**Minimum optical phonon frequency, band gap, maximum zone-centre phonon frequency without LO shift and density, computed for crystals that contain oxygen**

This table lists minimum optical phonon frequency, band gap, maximum zone-centre phonon frequency without LO shift and density for 6 crystals that contain oxygen, all calculated with PBEsol in CP2K 2026.2.

| crystal | min. optical phonon at Γ (cm⁻¹) | band gap (eV) | max. phonon at Γ, no LO shift (cm⁻¹) | density (g/cm³) |
|---|---|---|---|---|
| ScAlO3 (R-3c) | -204.56 | 3.951 | 746.1 | 4.2 |
| Cs2TaNbO6 (Fm-3m) | -308.49 | 1.471 | 748.7 | 7.6 |
| BaSiO3 (cubic perovskite) | -62.49 | 1.060 | 526.5 | 6.4 |
| Ba2NbGaO6 (P4/mmm) | -78.48 | 0.452 | 687.2 | 6.6 |
| SnO2 (P4_2/mnm) | -58.26 | 0.241 | 688.1 | 6.5 |
| AlWO4 (Cmmm) | 183.15 | 0.000 | 871.3 | 7.7 |

The largest band gap in the table belongs to ScAlO3, at 3.951 eV, and the smallest to AlWO4, at 0.000 eV. Crystals with a higher minimum optical phonon frequency mostly have a smaller band gap. It doesn't hold for ScAlO3 compared with Cs2TaNbO6. Its minimum optical phonon frequency is higher (-204.56 cm⁻¹ against -308.49 cm⁻¹), yet its band gap, at 3.951 eV, is larger than that of Cs2TaNbO6, at 1.471 eV. With PBEsol, calculated band gaps usually come out below the measured ones. Keep in mind what a negative entry means here. It is an imaginary phonon frequency, and it signals that the crystal is not stable in the form we computed.